This table gives the surface energy, ionisation energy and minimum direct gap for 6 films with (100) faces. The values come from calculations with r2SCAN, done in the unnamed plane-wave code.

```
crystal         crystal structure   film  surface energy (J/m²)  ionisation energy (eV)  minimum direct gap (eV)
Sr2ZrTiO6(100)               I4/m  8.4 Å                    1.2                    6.26                      3.4
Cd5Se4S(100)                 Imm2  8.7 Å                    0.4                    6.05                      1.8
AlGa2As3(100)                Imm2  4.0 Å                    0.6                    5.63                      2.2
Cd2SeS(100)                P4/nmm  8.0 Å                    0.4                    5.60                      1.1
CuSbS2(100)                  Pnma  6.0 Å                    0.5                    5.06                      0.3
Ba2PdO3(100)                 Immm  3.9 Å                    0.7                    1.70                      1.3
```

- The table shows a link between the two properties. A larger minimum direct gap mostly comes with a higher ionisation energy.
- Compare AlGa2As3(100) with Cd5Se4S(100). The minimum direct gap is larger for AlGa2As3(100) (2.2 eV) than for Cd5Se4S(100) (1.8 eV). Still, the ionisation energy of AlGa2As3(100) is lower, at 5.63 eV against 6.05 eV.
- If only the 3 crystals that contain sulfur are counted, the mean minimum direct gap is 1.1 eV. The other crystals give a mean of 2.3 eV.
- The minimum direct gap of Sr2ZrTiO6(100) is 3.4 eV, the largest in the table. The minimum direct gap of CuSbS2(100) is 0.3 eV, the smallest.